This table collects calculated mean nearest-neighbour distance, density and band gap for 10 crystals of space group C2 that contain tellurium, obtained with PBEsol in VASP 6.6.1.

```
crystal	mean nearest-neighbour distance (Å)	density (g/cm³)	band gap (eV)
Cd2Cu3AgGe2Te8	2.60	6.09	0.0
Cu2HgSnTe4	2.61	6.73	0.0
GeSnTe2	2.92	6.48	0.0
Ga2CuAgTe2S2	2.41	5.54	0.3
ZnIn2Te2Se2	2.57	5.64	0.6
ZnGa2Te2Se2	2.50	5.49	0.8
Al3InHg2Te8	2.68	5.89	0.8
ZnAl2Te2Se2	2.49	4.70	1.4
AlAgSiTe2Se2	2.44	5.10	1.4
CaAlInTe2S2	2.46	3.96	2.2
```

Along the series ZnAl2Te2Se2 1.4 eV, ZnGa2Te2Se2 0.8 eV, ZnIn2Te2Se2 0.6 eV, each step down the group lowers the band gap. As a tendency, the density and the band gap move in opposite directions. Al3InHg2Te8 has a higher density than Ga2CuAgTe2S2, 5.89 g/cm³ against 5.54 g/cm³. Its band gap is nevertheless larger, 0.8 eV against 0.3 eV. For the 4 crystals that contain aluminium, the mean band gap is 1.4 eV, against 0.3 eV for the rest.